**Substitution energy, distance to the site's neighbours and change in volume per atom of point defects in crystals that contain arsenic**

The table lists 6 point defects in crystals that contain arsenic together with their substitution energy, distance to the site's neighbours and change in volume per atom, as calculated with MACE-MPA-0+D3(BJ) in MACE.

```
crystal       crystal structure                      defect  substitution energy (eV)  mean distance to neighbours (Å)  change in volume (%)
Ga4Sb2AsP                    Pm  Se-doped, cell of 32 atoms                    −0.080                           2.5933                 1.262
Al3As2P                   I-4m2  Ga-doped, cell of 30 atoms                     0.218                           2.4576                 0.024
AlGa2As3                   Imm2  Te-doped, cell of 30 atoms                     0.279                           2.6753                 1.224
AlGa5As2N4                 P3m1   O-doped, cell of 36 atoms                    −1.633                           2.1148                 1.446
Sb2As2Te3Se3                R3m   P-doped, cell of 30 atoms                     1.119                           2.7746                −1.373
GaInAs2                     R3m  Pb-doped, cell of 28 atoms                     1.054                           2.7134                 0.967
```

Where the substitution energy is higher, the change in volume per atom is usually smaller. Compare Te-doped AlGa2As3 with Ga-doped Al3As2P. The substitution energy is higher for Te-doped AlGa2As3 (0.279 eV against 0.218 eV), but the change in volume per atom of Te-doped AlGa2As3 is larger (1.224 % against 0.024 %). The change in volume per atom ranges from −1.373 % for P-doped Sb2As2Te3Se3 up to 1.446 % for O-doped AlGa5As2N4. The defect energies are for neutral defects, with atoms exchanged with the pure elements.